Below are ionisation energy and minimum direct gap for 11 films that contain oxygen. The values were computed with r2SCAN+rVV10, using the unnamed code.

```
crystal         crystal structure    film  ionisation energy (eV)  minimum direct gap (eV)
NaCoO2(11-20)                R-3m   7.2 Å                     3.7                    0.461
CdO(001)                 P4_2/mnm   5.4 Å                     5.6                    0.688
Ca4As2O(100)               I4/mmm   9.0 Å                     3.1                    0.876
TaVO5(010)                 P2_1/m   9.3 Å                     6.7                    1.489
NbVO5(010)                     Cm   7.4 Å                     7.3                    2.375
SiGeN2O(010)                   Cm   9.0 Å                     6.8                    2.531
ScInO3(0001)                  R-3   4.7 Å                     5.5                    2.588
MoPbO4(001)                I4_1/a  12.3 Å                     7.2                    2.908
ZrGe2O6(10-11)              P-31m  12.4 Å                     7.4                    3.827
BaMoO4(001)                I4_1/a   9.5 Å                     7.2                    4.395
LiNbO3(0001)                  R-3   9.5 Å                     7.0                    4.497
```

The table shows a tendency toward a higher ionisation energy in crystals with a larger minimum direct gap. One exception: LiNbO3(0001), with minimum direct gap 4.497 eV, has an ionisation energy of 7.0 eV, while NbVO5(010), with minimum direct gap 2.375 eV, has 7.3 eV. So LiNbO3(0001) has the larger minimum direct gap but its ionisation energy is lower. Ionisation energy: maximum 7.4 eV (ZrGe2O6(10-11)), minimum 3.1 eV (Ca4As2O(100)).